# Calculated mean nearest-neighbour distance and surface energy of films with (100) faces

For this part of the work we calculated the mean nearest-neighbour distance and surface energy of 12 films with (100) faces, using SevenNet-0 as implemented in SevenNet 0.13.0, and the results are collected in the table below.

| crystal | crystal structure | film | mean nearest-neighbour distance (Å) | surface energy (J/m²) |
|---|---|---|---|---|
| HfO2(100) | P4_2/nmc | 8.9 Å | 2.068 | 1.4 |
| NbW2(100) | Fmmm | 8.0 Å | 2.674 | 3.6 |
| ZrTiO4(100) | C2/m | 5.1 Å | 1.981 | 1.0 |
| NbGaO4(100) | I-4m2 | 5.7 Å | 1.906 | 0.6 |
| FeCo(100) | Cmmm | 5.6 Å | 2.463 | 2.7 |
| NiSi(100) | Pnma | 5.2 Å | 2.324 | 1.7 |
| Co3Pd(100) | Imm2 | 7.7 Å | 2.412 | 2.0 |
| TaPd3(100) | I4/mmm | 3.9 Å | 2.614 | 1.5 |
| Li2AgF6(100) | P4_2/mnm | 9.5 Å | 1.949 | 0.3 |
| ZnSiO3(100) | C2/m | 11.8 Å | 1.826 | 1.6 |
| Sc5InN6(100) | C2/m | 4.8 Å | 2.206 | 2.6 |
| YTaO4(100) | P2_1 | 15.5 Å | 2.030 | 1.0 |

The table suggests that a larger mean nearest-neighbour distance goes, more often than not, with a higher surface energy. This tendency does not hold everywhere. TaPd3(100) has a larger mean nearest-neighbour distance than Sc5InN6(100) (2.614 Å against 2.206 Å), yet its surface energy of 1.5 J/m² is lower than the 2.6 J/m² of Sc5InN6(100). The surface energy ranges from 0.3 J/m² for Li2AgF6(100) up to 3.6 J/m² for NbW2(100). If we group together the 5 crystals that contain oxygen, their mean surface energy comes to 1.1 J/m², while the other crystals average 2.1 J/m².